### Films that contain iron: mean nearest-neighbour distance and surface energy

Here are 12 films that contain iron. For each I give the mean nearest-neighbour distance and surface energy as I calculated them at the PET-OMat-S level with UPET.

```
crystal,crystal structure,film,mean nearest-neighbour distance (Å),surface energy (J/m²)
FeNiB2(010),P2_1/m,10.6 Å,1.93,2.8
Fe2B(101),I4/mcm,4.8 Å,2.04,2.7
FeCo2(11-20),P-6m2,7.3 Å,2.36,2.4
FeCo(110),CsCl type,4.0 Å,2.38,2.3
FeCoPd(100),I4mm,5.6 Å,2.41,1.8
FeNi(11-20),R-3m,4.9 Å,2.42,2.3
MnFe2(001),Fmmm,5.9 Å,2.43,2.5
Fe2CoCu(110),Pmmm,6.2 Å,2.46,2.0
FeRu2Si(110),Heusler,4.2 Å,2.47,2.2
GaFe(110),CsCl type,10.2 Å,2.51,1.0
FeNiTe2(11-20),P-3m1,5.8 Å,2.53,0.5
CsFeMoP2(100),I-4m2,3.9 Å,2.53,0.9
```

As far as I can see, mean nearest-neighbour distance tends to drop as surface energy rises in this set. An exception I noticed is MnFe2(001): its surface energy of 2.5 J/m² is above the 2.3 J/m² of FeCo(110), but its mean nearest-neighbour distance, 2.43 Å, is larger than the 2.38 Å I get for FeCo(110).